Below are 11 sheets that contain selenium with their layer spacing, mean nearest-neighbour distance and interlayer binding energy, as calculated in SevenNet 0.13.0 with SevenNet-l3i5+D3(BJ).

| crystal | form | layer spacing (Å) | mean nearest-neighbour distance (Å) | binding energy of the two layers (J/m²) |
|---|---|---|---|---|
| Sb2Te2Se | parallel, Te over Sb | 10.281 | 2.945 | 0.33 |
| Sb2TeSe2 | parallel, Se over Se | 9.534 | 2.907 | 0.44 |
| Bi2Se3 | parallel, Se over Se | 10.673 | 2.901 | 0.20 |
| BiSbSe3 | parallel, Se over a deeper Se | 9.349 | 2.865 | 0.40 |
| In2TeSe | turned 180°, Se over In | 8.737 | 2.761 | 0.25 |
| HfSe2 | parallel, Se over Se | 6.752 | 2.671 | 0.26 |
| MoTeSe | turned 180°, Se over Te | 6.923 | 2.600 | 0.45 |
| MoSe2 | parallel, Se over a hollow | 6.365 | 2.532 | 0.54 |
| GeSeS | parallel, Se over Ge | 5.921 | 2.477 | 0.31 |
| MoSeS | parallel, S over a hollow | 6.098 | 2.450 | 0.52 |
| Al2SeS | parallel, Se over S | 8.530 | 2.388 | 0.15 |

On the whole, the mean nearest-neighbour distance and the layer spacing go up together: a larger mean nearest-neighbour distance tends to come with a larger layer spacing. MoSe2 and Al2SeS do not follow this. The mean nearest-neighbour distance of MoSe2 is larger (2.532 Å versus 2.388 Å), but its layer spacing of 6.365 Å is smaller than the 8.530 Å of Al2SeS. The largest mean nearest-neighbour distance in the table belongs to Sb2Te2Se (2.945 Å), the smallest mean nearest-neighbour distance to Al2SeS (2.388 Å).